## Crystals that contain fluorine: calculated volume per atom and density

Using LDA calculations run in VASP 6.6.1, the volume per atom and density were determined for 9 crystals that contain fluorine. The results are shown below. Of the quantities in the table, the mean atomic mass is the one that follows from the formula rather than from a calculation.

```
crystal         structure  mean atomic mass (u)  volume per atom (Å³)  density (g/cm³)
LiF             CsCl type                 12.97                  7.42             2.90
MgF2               rutile                 20.77                 10.23             3.37
InF           zinc blende                 66.91                 23.37             4.75
BaMgAsF            P4/nmm                 63.89                 21.89             4.85
BaSnF4             P4/nmm                 55.34                 15.99             5.75
BaF3               I4/mmm                 48.58                 14.02             5.75
LaF3                 Pmmn                 48.98                 11.75             6.92
CuF             CsCl type                 41.27                  9.62             7.12
TlCoF3   cubic perovskite                 64.06                 12.96             8.21
```

On the whole, the mean atomic mass follows the volume per atom, with crystals of larger volume per atom mostly showing a higher mean atomic mass. Comparing BaSnF4 with TlCoF3 shows a departure from the tendency: BaSnF4 has the larger volume per atom (15.99 Å³ versus 12.96 Å³) but the lower mean atomic mass (55.34 u versus 64.06 u). Among all entries, the largest volume per atom is found for InF and the smallest volume per atom for LiF, with values of 23.37 Å³ and 7.42 Å³ respectively.